# Calculated degrees of spin polarisation near the Fermi level of crystals of four elements

The following table gives 9 crystals of four elements together with their degrees of spin polarisation near the Fermi level, as obtained from PBE calculations run in GPAW. The structures themselves come from an earlier relaxation with PBEsol, not from the method used for the properties. The mean atomic mass, by contrast, is not a result of the calculations. It can be found from the formula.

| crystal | structure | mean atomic mass (u) | degree of spin polarisation (%) |
|---|---|---|---|
| Ti2Si3Sn2C3 | P3m1 | 45 | 14 |
| Sr2HfRuO6 | I4/m | 55 | 98 |
| MnFeCoNi | Pmmm | 57 | 38 |
| AlCoCu4Ag2 | Pmm2 | 69 | 59 |
| FeWMoB2 | Cmmm | 71 | 33 |
| Al5Ag2IrRu | Pmm2 | 72 | 24 |
| Fe5CoNiPt | P4/mmm | 74 | 40 |
| CrCuTeSe | P3m1 | 81 | 67 |
| CeIn3Hg2Rh | P-4m2 | 141 | 55 |

We looked for a connection between mean atomic mass and degree of spin polarisation near the Fermi level in these data but found none that is clear. The degree of spin polarisation near the Fermi level is highest for Sr2HfRuO6 (98 %) and lowest for Ti2Si3Sn2C3 (14 %).